Computed effective hole mass, effective electron mass and mean nearest-neighbour distance across crystals that contain barium

For 14 crystals that contain barium, we calculated the effective hole mass, effective electron mass and mean nearest-neighbour distance using LDA as implemented in SIESTA 5.4.2, and the results are collected here.

| crystal | structure | hole mass (mₑ) | electron mass (mₑ) | mean nearest-neighbour distance (Å) |
|---|---|---|---|---|
| BaCa3Zr4O12 | P-42m | 0.938 | 0.9 | 2.1508 |
| Ba3CaZr4O12 | P-42m | 4.149 | 0.7 | 2.1941 |
| Ba3Sc2O5F2 | I4/mmm | 1.721 | 0.7 | 2.2513 |
| BaCaScTaO6 | F-43m | 1.208 | 0.5 | 2.1464 |
| BaSr3F8 | Pm-3m | 2.598 | 0.5 | 2.4850 |
| Ba3Y2O5F2 | I4/mmm | 1.080 | 0.5 | 2.3485 |
| Ba3SrCl8 | Pm-3m | 1.003 | 0.4 | 3.0115 |
| Ba3SeS2 | P-3m1 | 0.489 | 0.4 | 3.1686 |
| BaSr3Cl8 | Pm-3m | 0.962 | 0.4 | 2.9752 |
| BaMg2As2 | P-3m1 | 0.249 | 0.3 | 2.8082 |
| Ba3In2O5F2 | I4/mmm | 0.774 | 0.3 | 2.3141 |
| BaNaP | P-62m | 0.271 | 0.3 | 3.0622 |
| BaTe | rock salt | 0.334 | 0.3 | 3.4357 |
| BaLiAs | P-6m2 | 0.135 | 0.1 | 2.8482 |

The mean nearest-neighbour distance is largest for BaTe (3.4357 Å) and smallest for BaCaScTaO6 (2.1464 Å). Crystals with a larger effective electron mass tend to have a smaller mean nearest-neighbour distance. An exception appears for Ba3SeS2 and BaLiAs, where Ba3SeS2 has the larger effective electron mass (0.4 mₑ against 0.1 mₑ) but a larger mean nearest-neighbour distance (3.1686 Å against 2.8482 Å). Another counterexample comes from Ba3SrCl8 and Ba3In2O5F2. Although Ba3SrCl8 shows the larger effective electron mass of the two, at 0.4 mₑ against 0.3 mₑ, its mean nearest-neighbour distance is larger, with 3.0115 Å for Ba3SrCl8 and 2.3141 Å for Ba3In2O5F2.